Table of maximum shift of a host atom, defect formation energy and outward shift of the neighbours for point defects in crystals that contain iron

We calculate the maximum shift of a host atom, defect formation energy and outward shift of the neighbours of 16 point defects in crystals that contain iron with SevenNet-0 in SevenNet, and the table below gives the results.

| crystal | crystal structure | defect | max. shift of a host atom (Å) | defect formation energy (eV) | mean outward shift of neighbours (Å) |
|---|---|---|---|---|---|
| FeNi | WC type | Ni-on-Fe antisite, cell of 36 atoms | 0.0 | −0.06 | −0.005 |
| Fe2Co21B6 | Fm-3m | B vacancy, cell of 28 atoms | 0.0 | 1.59 | −0.024 |
| NbAlFe2 | Heusler | Nb vacancy, cell of 31 atoms | 0.0 | 3.76 | −0.025 |
| FeCo6Pt | P4/mmm | Co vacancy (next to 8 Co and 4 Pt), cell of 31 atoms | 0.1 | 0.58 | −0.009 |
| AlFe2B2 | Cmmm | Al vacancy, cell of 24 atoms | 0.1 | 2.02 | −0.074 |
| CaFe2AsP | I4mm | As vacancy, cell of 24 atoms | 0.1 | 2.52 | −0.048 |
| Fe4Co3Ni | Im-3m | Ni vacancy, cell of 31 atoms | 0.1 | 0.99 | −0.098 |
| AlFe2Co | P4/mmm | Co vacancy, cell of 31 atoms | 0.1 | 1.16 | −0.026 |
| FeNiP | P-62m | Ni-on-Fe antisite, cell of 27 atoms | 0.1 | −0.03 | 0.005 |
| BaFe2As2 | I4/mmm | Ba vacancy, cell of 24 atoms | 0.1 | 2.59 | −0.008 |
| Fe2Ni3Pt3 | Pmm2 | Fe vacancy (site 2 of 2), cell of 31 atoms | 0.2 | 1.15 | 0.011 |
| Fe2B | I4/mcm | B-on-Fe antisite, cell of 24 atoms | 0.2 | 3.12 | −0.006 |
| FeS2 | Pnnm | S-on-Fe antisite, +2% biaxial strain in the (001) plane, cell of 24 atoms | 0.2 | 4.43 | 0.199 |
| Fe3N | P6_322 | Fe-on-N antisite, cell of 24 atoms | 0.3 | 3.25 | 0.235 |
| Zr2Fe | I4/mcm | Fe-on-Zr antisite, cell of 24 atoms | 0.3 | 0.66 | −0.071 |
| SrFe2As2 | I4/mmm | As-on-Fe antisite, cell of 25 atoms | 0.3 | 1.37 | 0.297 |

The defect formation energy is highest for the S-on-Fe antisite in FeS2, at 4.43 eV, and lowest for the Ni-on-Fe antisite in FeNi, at −0.06 eV. We find no clear link between maximum shift of a host atom and defect formation energy here. The mean defect formation energy comes to 0.51 eV for the 4 crystals that contain nickel and to 2.25 eV for the others.